**Screening crystals of space group Pm by effective electron mass, band gap and effective hole mass**

The table below lists the effective electron mass, band gap and effective hole mass of 11 crystals of space group Pm, calculated with PBEsol in VASP.

```
crystal         electron mass (mₑ)  band gap (eV)  hole mass (mₑ)
TaNbAs2O10                    0.40            0.7           1.875
Zr2SiGeO8                     0.53            2.3           1.852
Hf2SiSnO8                     0.43            2.7           1.850
La2Lu2N3F3                    0.73            1.2           1.140
Al2GaInSe5S                   0.26            0.7           0.718
Sr4Ca4Ge3Sn                   0.20            0.4           0.377
Zn6Be2TeSeS6                  0.18            0.9           0.332
Al2AsP                        0.31            1.2           0.286
Ga5In3P8                      0.13            1.0           0.218
Al4GaIn5As6P4                 0.06            0.6           0.146
Al3Ga2In3As6P2                0.06            0.7           0.144
```

There is a general trend for the effective electron mass and the effective hole mass to rise together, although it does not hold for every crystal. The rule does not hold for every pair. Although La2Lu2N3F3 has the larger effective electron mass (0.73 mₑ, compared with 0.40 mₑ for TaNbAs2O10), its effective hole mass of 1.140 mₑ is smaller than the 1.875 mₑ of TaNbAs2O10. Among the crystals that contain indium, 4 in number, the mean effective electron mass is 0.13 mₑ, against 0.40 mₑ among the others.